### Films with (111) faces that contain silicon and their calculated electron affinity and band gap

We consider 6 films with (111) faces that contain silicon. Their electron affinity and band gap were calculated at the PBEsol level with SIESTA 5.4.2 and are listed in the table.

| crystal | crystal structure | film | electron affinity (eV) | band gap (eV) |
|---|---|---|---|---|
| Ba2Si(111) | antifluorite | 13.9 Å | 0.4 | 0.5 |
| Si4H(111) | – | 13 Å, H-capped, H at the surface | 3.8 | 0.9 |
| Si(111) | diamond | 15.7 Å, H-capped | 3.9 | 0.8 |
| Si4Br(111) | – | 13 Å, H-capped, Br at the surface | 4.3 | 0.7 |
| Si4Cl(111) | – | 13 Å, H-capped, Cl at the surface | 4.7 | 0.8 |
| Si4F(111) | – | 13 Å, H-capped, F at the surface | 5.8 | 0.7 |

For these crystals, knowing the electron affinity says little about the band gap. Among these crystals, Si4H(111) has the largest band gap, 0.9 eV, and Ba2Si(111) the smallest, 0.5 eV.